For 9 crystals of space group Pmmn that contain arsenic, the lattice parameter a and lattice parameter b were calculated with PBEsol using VASP 6.6.1. The results are tabulated below.

| crystal | a (Å) | b (Å) |
|---|---|---|
| LiAgAsCl | 4.676 | 4.6840 |
| GaInAs2 | 4.245 | 5.6177 |
| LiCuAsCl | 3.997 | 4.6706 |
| ScTaZnAs | 3.553 | 5.2683 |
| ScTaSnAs | 3.477 | 5.5047 |
| ScTaInAs | 3.435 | 5.4931 |
| ScTaCdAs | 3.422 | 5.4151 |
| ScTaAlAs | 3.392 | 5.3187 |
| MgScTaAs | 3.342 | 5.3593 |

Across the entries, the lattice parameter a and the lattice parameter b varied without a clear pattern between them. Averaged over the 6 crystals that contain tantalum, the lattice parameter a was 3.437 Å, against 4.306 Å for the rest.